The table below lists the densities of states near the Fermi level of 14 crystals of space group P4mm that contain ruthenium, calculated with PBEsol in FLEUR MaX-R8.1. For the structure relaxation, r2SCAN was used, which is not the method behind the values shown here. Unlike the other columns, the mean atomic mass comes straight from the formula and not from the calculations.

```
crystal     DOS within 0.2 eV of the Fermi level (states/eV per atom)  mean atomic mass (u)
TaAlRhRu                                                        0.593                 103.0
Ni2Ru2SiGe                                                      1.148                  70.0
TiTaCoRu                                                        0.807                  97.2
NbAlRhRu                                                        0.646                  81.0
TiTaCuRu                                                        0.619                  98.4
AlRhRuMo                                                        0.662                  81.7
TaCo3Ru3W                                                       0.901                 105.6
TiTaNbRu3                                                       0.789                 104.2
NiRuSi2                                                         0.452                  54.0
TiTaCo3Ru3                                                      1.202                  88.6
TaNbRu3W                                                        0.859                 126.8
TaCo3Ru3Mo                                                      0.893                  94.6
TiTaAlRu                                                        1.136                  89.2
TiIrRuW                                                         0.962                 131.2
```

With 1.202 states/eV per atom, the density of states near the Fermi level of TiTaCo3Ru3 is the highest in this table. The density of states near the Fermi level of NiRuSi2, 0.452 states/eV per atom, is the lowest. For these crystals, knowing the mean atomic mass tells you little about the density of states near the Fermi level. Averaged over the 3 crystals that contain rhodium, the density of states near the Fermi level comes to 0.634 states/eV per atom. The other crystals average 0.888 states/eV per atom.